Here we collect 11 films with (001) faces and their band gap and electron affinity. Every value was calculated with PW91, using GPAW. These calculations start from structures that had already been relaxed with PBEsol.

| crystal | crystal structure | film | band gap (eV) | electron affinity (eV) |
|---|---|---|---|---|
| Li2HIO(001) | Pnma | 6.5 Å | 3.95 | 2.074 |
| TeO2(001) | – | 9 Å, Te at the surface | 2.44 | 2.880 |
| Si(001) | diamond | 5.4 Å, H-capped | 2.02 | 3.418 |
| Ti2SO3(001) | – | 9 Å, S at the surface | 2.00 | 5.223 |
| SiO2(001) | P4_32_12 | 4.6 Å | 1.83 | 4.455 |
| ZnP2(001) | P4_12_12 | 18.4 Å | 1.41 | 3.596 |
| ZnO(001) | rock salt | 14.9 Å | 0.87 | 4.278 |
| PbTe(001) | rock salt | 16.1 Å | 0.86 | 3.553 |
| PbSe(001) | rock salt | 9.2 Å | 0.69 | 3.723 |
| SnO2(001) | rutile | 4.8 Å | 0.55 | 5.731 |
| MnO2(001) | rutile | 5.7 Å | 0.17 | 5.557 |

In terms of band gap, MnO2(001) sits at the low end with 0.17 eV and Li2HIO(001) at the high end with 3.95 eV. On the whole, the band gap and the electron affinity move in opposite directions: a larger band gap tends to come with a smaller electron affinity. The trend breaks for Ti2SO3(001) and PbTe(001). Ti2SO3(001) has a band gap of 2.00 eV and PbTe(001) one of 0.86 eV, yet the electron affinity is 5.223 eV for Ti2SO3(001) and 3.553 eV for PbTe(001), so larger for Ti2SO3(001).